**Computed change in volume per atom and distance to the site's neighbours of point defects in crystals that contain antimony**

Calculations with r2SCAN, performed in VASP, yield the change in volume per atom and distance to the site's neighbours of the 9 point defects in crystals that contain antimony listed below.

```json
[
  {"crystal": "Al2In4Sb5P", "crystal structure": "P3m1", "defect": "Se-doped, cell of 36 atoms", "change in volume (%)": -0.414, "mean distance to neighbours (Å)": 2.72},
  {"crystal": "PdSbS", "crystal structure": "P2_13", "defect": "Pb-doped, cell of 24 atoms", "change in volume (%)": 0.251, "mean distance to neighbours (Å)": 2.72},
  {"crystal": "Ga4In2Sb5As", "crystal structure": "Pm", "defect": "20% Sn", "change in volume (%)": -0.596, "mean distance to neighbours (Å)": 2.75},
  {"crystal": "In6Sb5As", "crystal structure": "P3m1", "defect": "6.67% Sn", "change in volume (%)": -0.075, "mean distance to neighbours (Å)": 2.79},
  {"crystal": "SrCu2Sb2", "crystal structure": "P4/nmm", "defect": "25% Au", "change in volume (%)": 4.034, "mean distance to neighbours (Å)": 2.84},
  {"crystal": "Mo3Sb7", "crystal structure": "Im-3m", "defect": "16.7% W", "change in volume (%)": 0.219, "mean distance to neighbours (Å)": 2.86},
  {"crystal": "Ti2CuSb3", "crystal structure": "P-4m2", "defect": "Sn-doped, cell of 24 atoms", "change in volume (%)": 0.260, "mean distance to neighbours (Å)": 2.91},
  {"crystal": "InSb", "crystal structure": "zinc blende", "defect": "Pb-doped, cell of 32 atoms", "change in volume (%)": 1.341, "mean distance to neighbours (Å)": 2.98},
  {"crystal": "Na3Sb", "crystal structure": "P6_3/mmc", "defect": "Ge-doped, cell of 24 atoms", "change in volume (%)": -1.164, "mean distance to neighbours (Å)": 3.25}
]
```

A similar distance to the site's neighbours does not imply a similar change in volume per atom. For SrCu2Sb2 with 25% Au and Mo3Sb7 with 16.7% W the distance to the site's neighbours is 2.84 Å and 2.86 Å, while the change in volume per atom is 4.034 % and 0.219 %. For the crystals in the table, the change in volume per atom does not follow the distance to the site's neighbours in any evident way.